### Overview of the calculated shear modulus and density of states near the Fermi level of crystals with the cubic perovskite structure

The table lists the calculated shear modulus and density of states near the Fermi level of 7 crystals with the cubic perovskite structure. All values were obtained with PBEsol in SIESTA.

| crystal | shear modulus (GPa) | DOS within 0.2 eV of the Fermi level (states/eV per atom) |
|---|---|---|
| NbPbO3 | 43.49 | 0.37 |
| SrPbO3 | 61.33 | 0.37 |
| BaFeO3 | 102.78 | 0.22 |
| CaWO3 | 56.27 | 0.32 |
| BaNbO3 | 101.31 | 0.24 |
| MgTaO3 | 50.74 | 0.27 |
| SrWO3 | 83.20 | 0.32 |

In general, a higher density of states near the Fermi level is accompanied by a lower shear modulus. An exception to this trend is SrPbO3: its density of states near the Fermi level is higher than that of MgTaO3 (0.37 states/eV per atom vs 0.27 states/eV per atom), yet its shear modulus is higher (61.33 GPa vs 50.74 GPa).